## Table of mean nearest-neighbour distance, minimum optical phonon frequency and density, crystals with the fluorite structure

The table lists mean nearest-neighbour distance, minimum optical phonon frequency and density for 12 crystals with the fluorite structure. All values were calculated with r2SCAN in GPAW.

```
crystal  mean nearest-neighbour distance (Å)  min. optical phonon at Γ (cm⁻¹)  density (g/cm³)
PtW2                                    2.62                              121            16.92
NiW2                                    2.49                              123            14.97
HfH2                                    2.04                             1065            11.48
LuH2                                    2.16                              975             9.46
IrSi2                                   2.46                              265             9.00
RuSi2                                   2.45                              257             5.79
LaH2                                    2.45                              808             5.15
NiSi2                                   2.34                              318             4.86
YH2                                     2.25                              922             4.31
TiH2                                    1.91                             1113             3.88
CaF2                                    2.36                              269             3.22
ScH2                                    2.06                              995             2.89
```

Where the mean nearest-neighbour distance is larger, the minimum optical phonon frequency is mostly lower. LaH2 does not follow this. Its mean nearest-neighbour distance is larger than that of CaF2, 2.45 Å against 2.36 Å. Yet its minimum optical phonon frequency is higher: 808 cm⁻¹ against 269 cm⁻¹. For IrSi2 and LaH2, the mean nearest-neighbour distance is close: 2.46 Å and 2.45 Å. The minimum optical phonon frequency, however, is 265 cm⁻¹ for IrSi2 and 808 cm⁻¹ for LaH2.